We calculate the densities of states near the Fermi level of 18 crystals that contain oxygen with vdW-DF-cx in SIESTA and collect the values in the table below. We take the crystal structures from an earlier relaxation with PBEsol. The formula alone fixes the mean atomic mass, so it is not a calculated result.

| crystal | structure | mean atomic mass (u) | DOS within 0.2 eV of the Fermi level (states/eV per atom) |
|---|---|---|---|
| Mn2ZnO6 | P-31m | 30 | 0.39 |
| LiAgIr2O6 | R3 | 60 | 0.63 |
| Li2FeNiO4 | I-4m2 | 24 | 0.61 |
| SrCaFeBiO6 | F-43m | 49 | 0.26 |
| Fe2O3 | R-3c | 32 | 0.79 |
| Sr2CrO4 | I4/mmm | 42 | 0.37 |
| Sr2RhO4 | I4/mmm | 49 | 0.60 |
| Sr2FePbO6 | I4/m | 53 | 0.25 |
| NbVO4 | Cmmm | 35 | 0.57 |
| KLaNb2O6 | P4/mmm | 46 | 0.28 |
| CaTi3O6 | P4/mmm | 28 | 0.38 |
| PdGeO2 | R-3m | 53 | 0.62 |
| Sr2RuO4 | I4/mmm | 49 | 0.48 |
| La2AlFeO6 | R-3 | 46 | 0.60 |
| TiRu2BiO6 | R3 | 55 | 0.54 |
| Sr2ZrNbO6 | P4/mmm | 46 | 0.21 |
| Ti2AlGaO6 | R3 | 29 | 0.52 |
| ZnHgSO | P3m1 | 79 | 0.17 |

The table reveals no clear link between the density of states near the Fermi level and the mean atomic mass. Nearly equal densities of states near the Fermi level, 0.61 states/eV per atom for Li2FeNiO4 and 0.62 states/eV per atom for PdGeO2, come with mean atomic masses that differ clearly, 24 u and 53 u. ZnHgSO shows the lowest density of states near the Fermi level, 0.17 states/eV per atom, and Fe2O3 the highest, 0.79 states/eV per atom. The calculations do not establish that all of these crystals can be made. Some of them are purely theoretical.